Listed here are 8 crystals that contain phosphorus with their density and volume per atom, all calculated at the PET-OMAD-S level using UPET.

```
crystal      structure  density (g/cm³)  volume per atom (Å³)
ZnPbAsP           P3m1             6.36                 24.70
Ga2In2SbP3        Cmm2             4.91                 24.67
Al3In2As3P2        R3m             4.15                 23.87
Al2In3AsP4         R3m             4.16                 23.85
AlGa3As2P2         P-1             4.28                 21.72
Al2AsP              Pm             3.07                 21.63
Al6As2PN3           Cm             3.48                 15.28
LiPN2            I-42d             2.93                  9.34
```

Crystals with a higher density tend to have a larger volume per atom as well. The tendency does not hold for AlGa3As2P2 against Al3In2As3P2: the density is higher for AlGa3As2P2 (4.28 g/cm³ against 4.15 g/cm³), whereas its volume per atom is smaller (21.72 Å³ against 23.87 Å³).

Dividing the mean atomic mass (in u) by the volume per atom (in Å³) and multiplying by 1.6605 gives the density in g/cm³. The density ranges from 2.93 g/cm³ for LiPN2 to 6.36 g/cm³ for ZnPbAsP.